VASP 6.6.1 calculations with PBEsol gave the minimum direct gap, ionisation energy and electron affinity of the 12 films that contain magnesium tabulated below.

```json
[
  {"crystal": "MgV2O6(010)", "crystal structure": "C2/m", "film": "3.5 Å", "minimum direct gap (eV)": 2.5, "ionisation energy (eV)": 7.42, "electron affinity (eV)": 4.94},
  {"crystal": "Mg5Zn2O7(110)", "crystal structure": "–", "film": "10 Å, Zn at the surface", "minimum direct gap (eV)": 1.3, "ionisation energy (eV)": 5.77, "electron affinity (eV)": 4.55},
  {"crystal": "Mg3ZnS4(11-20)", "crystal structure": "R-3m", "film": "5.5 Å", "minimum direct gap (eV)": 0.5, "ionisation energy (eV)": 4.60, "electron affinity (eV)": 4.24},
  {"crystal": "MgSe(110)", "crystal structure": "zinc blende", "film": "16.8 Å", "minimum direct gap (eV)": 2.6, "ionisation energy (eV)": 6.30, "electron affinity (eV)": 3.65},
  {"crystal": "NaMgF3(100)", "crystal structure": "Pnma", "film": "5.5 Å", "minimum direct gap (eV)": 5.9, "ionisation energy (eV)": 7.79, "electron affinity (eV)": 1.93},
  {"crystal": "MgScSe2I(100)", "crystal structure": "I-4m2", "film": "4.3 Å", "minimum direct gap (eV)": 2.0, "ionisation energy (eV)": 5.19, "electron affinity (eV)": 3.49},
  {"crystal": "MgSnO3(11-20)", "crystal structure": "R-3", "film": "5.3 Å", "minimum direct gap (eV)": 2.1, "ionisation energy (eV)": 6.88, "electron affinity (eV)": 4.82},
  {"crystal": "MgS(110)", "crystal structure": "rock salt", "film": "9.2 Å", "minimum direct gap (eV)": 1.4, "ionisation energy (eV)": 4.95, "electron affinity (eV)": 3.53},
  {"crystal": "MgZn2CdO4(11-20)", "crystal structure": "P3m1", "film": "8.3 Å", "minimum direct gap (eV)": 1.1, "ionisation energy (eV)": 5.62, "electron affinity (eV)": 4.49},
  {"crystal": "Mg5Se2S3(010)", "crystal structure": "Cm", "film": "6.1 Å", "minimum direct gap (eV)": 2.8, "ionisation energy (eV)": 5.96, "electron affinity (eV)": 3.18},
  {"crystal": "Mg3ZnO4(10-10)", "crystal structure": "–", "film": "12 Å, Zn at the surface", "minimum direct gap (eV)": 2.6, "ionisation energy (eV)": 5.84, "electron affinity (eV)": 3.70},
  {"crystal": "MgCdS2(110)", "crystal structure": "P4/mmm", "film": "15.9 Å", "minimum direct gap (eV)": 1.1, "ionisation energy (eV)": 4.86, "electron affinity (eV)": 4.63}
]
```

Where the ionisation energy is higher, the minimum direct gap is mostly larger as well. Against this, MgV2O6(010) has a higher ionisation energy than Mg5Se2S3(010) (7.42 eV against 5.96 eV) but a smaller minimum direct gap (2.5 eV against 2.8 eV). Another exception concerns MgSnO3(11-20), whose ionisation energy of 6.88 eV is higher than the 5.84 eV of Mg3ZnO4(10-10), but whose minimum direct gap of 2.1 eV is smaller than the 2.6 eV of Mg3ZnO4(10-10).